Table of maximum shift of a host atom, outward shift of the neighbours and defect formation energy for point defects in crystals that contain antimony

Calculations with PBE+D4 in CP2K 2026.2 gave the maximum shift of a host atom, outward shift of the neighbours and defect formation energy of the 7 point defects in crystals that contain antimony shown below.

```
crystal     crystal structure                                      defect  max. shift of a host atom (Å)  mean outward shift of neighbours (Å)  defect formation energy (eV)
AlIn3SbN3                Pmm2         Sb-on-Al antisite, cell of 32 atoms                           0.53                                  0.52                          2.16
AlGaIn2Sb4               P3m1         Sb-on-Ga antisite, cell of 32 atoms                           0.27                                  0.23                          1.42
LiSbSe2                  R-3m                Se vacancy, cell of 27 atoms                           0.23                                 -0.03                          1.95
Al3Ga3Sb5P               P3m1  Al vacancy (site 1 of 3), cell of 35 atoms                           0.73                                 -0.06                          3.00
BiSb3Te6                   Cm  Sb vacancy (site 2 of 3), cell of 29 atoms                           0.31                                 -0.11                          1.27
InSb3S6                   R3m   S vacancy (site 2 of 6), cell of 29 atoms                           0.18                                 -0.18                          1.64
AlGaInSb3                P3m1                Al vacancy, cell of 23 atoms                           1.88                                 -0.48                          1.62
```

At the two ends of the range in maximum shift of a host atom stand the Al vacancy in AlGaInSb3, with 1.88 Å, and the S vacancy in InSb3S6, with 0.18 Å. Sorting by maximum shift of a host atom gives no consistent order in defect formation energy. The 3 crystals that contain gallium have a mean maximum shift of a host atom of 0.96 Å, against 0.31 Å for the others.